**Computed density, Poisson's ratio and transverse speed of sound for crystals of two elements**

Calculated with r2SCAN in VASP, the density, Poisson's ratio and transverse speed of sound of 12 crystals of two elements are summarized in the following table.

| crystal | density (g/cm³) | Poisson's ratio | transverse speed of sound (km/s) |
|---|---|---|---|
| PdSe (P4_2/mmc) | 7.04 | 0.4260 | 1.41 |
| Si3Bi4 (P-43m) | 6.97 | 0.2923 | 1.71 |
| NiAg3 (Cu3Au type) | 10.22 | 0.3818 | 1.76 |
| InSb (wurtzite) | 5.58 | 0.2792 | 1.96 |
| AlPd3 (Cu3Au type) | 9.88 | 0.3595 | 2.40 |
| ScRh (CsCl type) | 7.39 | 0.3283 | 2.81 |
| PdAs2 (Pa-3) | 7.77 | 0.2765 | 2.89 |
| MnGa2 (P4/mmm) | 6.60 | 0.2415 | 2.96 |
| SiSn (P6_3mc) | 4.49 | 0.2296 | 3.07 |
| FeCo (CsCl type) | 8.34 | 0.2551 | 3.74 |
| MgS (NiAs type) | 2.66 | 0.2454 | 4.31 |
| Si3C (Cmcm) | 2.69 | 0.2051 | 6.04 |

A higher density is, for most entries, accompanied by a higher Poisson's ratio. Exceptions do occur. FeCo has a higher density than PdSe (8.34 g/cm³ against 7.04 g/cm³), yet its Poisson's ratio is lower (0.2551 against 0.4260).

Although their densities are almost equal, 7.04 g/cm³ for PdSe and 6.97 g/cm³ for Si3Bi4, the Poisson's ratios differ markedly: 0.4260 against 0.2923. Averaged over the 3 crystals that contain silicon, the density is 4.72 g/cm³. The remaining ones average 7.28 g/cm³.